Density and volume per atom of crystals of three elements

In the following table, 13 crystals of three elements are compared by their density and volume per atom. These values come from calculations with PET-OMat-S in UPET. The mean atomic mass does not come from the calculations, since it is fixed by the chemical formula.

```
crystal,structure,mean atomic mass (u),density (g/cm³),volume per atom (Å³)
LiMg2O4,Imma,17.08,2.8,10.069
CaZnF4,I4_1/a,30.24,3.8,13.391
ScAlO3,Pnma,23.99,4.2,9.545
MnZn4Se5,R3m,71.13,4.9,24.055
AlCuO2,P6_3/mmc,30.63,5.0,10.199
HfNb3S8,I-42m,59.47,5.1,19.527
PrCuO2,R-3m,59.11,5.5,17.842
ZrSiGe,C2/c,63.98,6.1,17.555
VMoC,I-4m2,52.97,7.3,11.970
Hg3Te2Se,C222_1,155.99,7.4,34.819
Ti3NbCo8,R3m,59.00,7.9,12.334
GaFe2Co3,P4/mmm,59.70,8.5,11.675
Hf3SnO8,Amm2,65.18,9.4,11.469
```

The volume per atom and the mean atomic mass seem to follow each other: in most cases, a crystal with a larger volume per atom also has a higher mean atomic mass. CaZnF4 and Hf3SnO8 go against this tendency. CaZnF4 has the larger volume per atom of the two (13.391 Å³ against 11.469 Å³), but its mean atomic mass (30.24 u) is lower than that of Hf3SnO8 (65.18 u). Among these crystals, the volume per atom is largest for Hg3Te2Se (34.819 Å³) and smallest for ScAlO3 (9.545 Å³).